Calculated electron affinity, ionisation energy and band gap for single layers

Each row is one of 9 single layers. The columns give the electron affinity, ionisation energy and band gap. These are calculated values, obtained with PBE in SIESTA. Structure relaxation was done with PBE+D3(BJ) prior to the calculations listed here.

```
crystal      electron affinity (eV)  ionisation energy (eV)  band gap (eV)
GaTe                          3.524                    5.15           1.63
W2MoSe2S4                     3.779                    5.56           1.78
HfIN                          3.889                    4.76           0.88
MoS2                          4.077                    5.88           1.80
Bi2Te3                        4.191                    5.31           1.12
Re2WMo2S10                    4.290                    4.61           0.32
MgIn2Se4                      4.359                    5.23           0.87
PtS2                          4.628                    6.46           1.83
NaLiNb2Br12                   4.995                    6.41           1.42
```

The table shows a trend. Where the band gap is larger, the ionisation energy is mostly higher. Compare GaTe and Bi2Te3. GaTe has the larger band gap, 1.63 eV against 1.12 eV. But its ionisation energy is lower, 5.15 eV against 5.31 eV. PtS2 has the largest band gap in the table, 1.83 eV. Re2WMo2S10 has the smallest band gap, 0.32 eV.